Calculated density of states near the Fermi level and work function of films that contain barium

The following table gives calculated values of the density of states near the Fermi level and work function for 13 films that contain barium. All calculations were carried out with PBEsol in GPAW.

```
crystal           crystal structure                     film  DOS within 0.2 eV of the Fermi level (states/eV per atom)  work function (eV)
Ba2Bi3(010)                    Immm                   11.7 Å                                                        0.5                3.71
BaCo2As2(101)                I4/mmm                    7.4 Å                                                        0.6                3.76
BaZn2Sn2(100)                P4/nmm                    4.7 Å                                                        0.4                3.46
BaMgGe(100)                  P4/nmm                    9.3 Å                                                        0.3                2.61
BaMo3Te3(0001)                    –  11 Å, Ba at the surface                                                        0.6                3.35
Ba2Bi(100)                   I4/mmm                    5.2 Å                                                        1.6                2.04
Ba3Y2Si10(11-20)                  –   10 Å, Y at the surface                                                        0.4                4.34
Ba2SiGe(010)                   Amm2                    5.0 Å                                                        1.2                2.29
Ba2Ca5(100)                    C2/m                   19.7 Å                                                        1.5                2.65
BaSr2Ca(010)                      –  13 Å, Ca at the surface                                                        1.2                2.58
BaCoNiAs2(100)                I-4m2                    5.9 Å                                                        0.6                3.23
Ba2Mg(101)                   I4/mcm                   11.2 Å                                                        1.6                2.48
BaLu2Zr(11-20)                P-6m2                    6.9 Å                                                        1.4                2.65
```

As a tendency, the density of states near the Fermi level decreased across the table as the work function increased. An exception was found in BaCo2As2(101) and BaMgGe(100). Although the work function was larger for BaCo2As2(101) (3.76 eV) than for BaMgGe(100) (2.61 eV), the density of states near the Fermi level of BaCo2As2(101) was higher: 0.6 states/eV per atom against 0.3 states/eV per atom. A further exception was Ba2Ca5(100). Its work function (2.65 eV) was larger than that of Ba2SiGe(010) (2.29 eV), yet its density of states near the Fermi level (1.5 states/eV per atom) was higher than the 1.2 states/eV per atom found for Ba2SiGe(010). Although BaMgGe(100) and BaLu2Zr(11-20) hardly differed in work function (2.61 eV against 2.65 eV), they differed clearly in density of states near the Fermi level, which was 0.3 states/eV per atom for BaMgGe(100) and 1.4 states/eV per atom for BaLu2Zr(11-20).